We report here the elastic constant C13 and elastic constant C33 of 15 crystals that contain silicon, as calculated at the PET-OMat-S level in UPET.

| crystal | C13 (GPa) | C33 (GPa) |
|---|---|---|
| Cr5AlSi4 (P4/mmm) | 108.5 | 147.15 |
| MnCrIr6Si8 (R3) | 68.6 | 258.75 |
| Pt6Si2Ge (P-62m) | 164.2 | 203.08 |
| Co4RuSi10 (I4/mmm) | 140.3 | 225.98 |
| BeSiN2 (P-6m2) | -29.1 | 184.90 |
| CoNi2IrSi8 (P4mm) | 137.3 | 206.19 |
| NbSiAs (P4/nmm) | 89.1 | 292.43 |
| HfSiSnC (P3m1) | 50.1 | 270.17 |
| ZrSiGe2 (P3m1) | 75.7 | 181.83 |
| FeCo2Si6 (P-3m1) | 89.4 | 253.21 |
| Si7Ge5 (P3m1) | 26.8 | 167.43 |
| Si5C (P3m1) | 57.4 | 246.71 |
| HfSiS (P4/nmm) | 73.3 | 207.92 |
| ScTiSi (P4/nmm) | 54.1 | 204.57 |
| Zr6SiSnB (P-6) | 90.4 | 171.21 |

We find no evident correlation between the elastic constant C33 and the elastic constant C13 across these crystals. Values of the elastic constant C13 range from -29.1 GPa for BeSiN2 to 164.2 GPa for Pt6Si2Ge. CoNi2IrSi8 and ScTiSi have almost the same elastic constant C33 (206.19 GPa and 204.57 GPa) but clearly different values of the elastic constant C13 (137.3 GPa and 54.1 GPa). The mean elastic constant C13 is 122.3 GPa for the 3 crystals that contain cobalt and 69.1 GPa for those that do not.